Calculated density, density of states near the Fermi level and mean nearest-neighbour distance for 10 crystals of space group P3m1. Method: rev-vdW-DF2. Code: VASP 6.6.1.

| crystal | density (g/cm³) | DOS within 0.2 eV of the Fermi level (states/eV per atom) | mean nearest-neighbour distance (Å) |
|---|---|---|---|
| Si4Ge2SnC3 | 4.588 | 0.2 | 2.101 |
| GeSnPb2C2 | 7.790 | 0.2 | 2.330 |
| HfMoTeS3 | 6.452 | 0.3 | 2.540 |
| HfNbSnSe6 | 6.576 | 0.3 | 2.672 |
| ZrWTe3Se | 7.690 | 0.3 | 2.754 |
| GaGe2BiTe5 | 6.763 | 0.4 | 2.946 |
| ZnWPb2O5 | 8.969 | 0.5 | 2.130 |
| NbMoSe2S2 | 5.702 | 0.5 | 2.491 |
| NbCrSe2S2 | 5.380 | 0.5 | 2.435 |
| TiNbTeSe3 | 6.182 | 0.9 | 2.626 |

ZnWPb2O5 has the highest density in the table, 8.969 g/cm³. Si4Ge2SnC3 has the lowest, 4.588 g/cm³. Checked density against mean nearest-neighbour distance. No clear relation in this set.